**Distance to the site's neighbours and change in volume per atom of point defects in crystals that contain magnesium**

The table gives calculated values for 10 point defects in crystals that contain magnesium. It shows the distance to the site's neighbours and change in volume per atom. We used PET-OMat-S in UPET for all of them.

| crystal | crystal structure | defect | mean distance to neighbours (Å) | change in volume (%) |
|---|---|---|---|---|
| Mg5ZnO6 | C2/m | 20% Au | 2.3478 | 9.067 |
| MgZn3O4 | Pmm2 | N-doped, cell of 32 atoms | 1.9718 | 0.155 |
| MgSe | zinc blende | 6.25% Al | 2.4558 | −0.591 |
| Mg2In | P-62m | 8.33% Au | 3.1410 | −2.151 |
| Mg2ZnCdTe4 | P3m1 | In-doped, cell of 32 atoms | 2.9472 | 2.045 |
| Mg2SiSnO6 | R3 | In-doped, cell of 40 atoms | 2.1613 | 5.295 |
| MgZnO2 | P3m1 | In-doped, −1% biaxial strain in the (0001) plane, cell of 36 atoms | 2.1098 | 2.120 |
| MgHgSe2 | R3m | 7.14% As | 2.5736 | 0.209 |
| MgBi2O6 | P4_2/mnm | 12.5% As | 1.9184 | −3.253 |
| MgCdTeS | P3m1 | 25% Ag, +1% biaxial strain in the (0001) plane | 2.6837 | −0.412 |

In this table, the distance to the site's neighbours and the change in volume per atom do not seem to be related. Of the crystals in the table, 5 contain oxygen. On average, their distance to the site's neighbours is 2.1018 Å. For the remaining ones it is 2.7603 Å.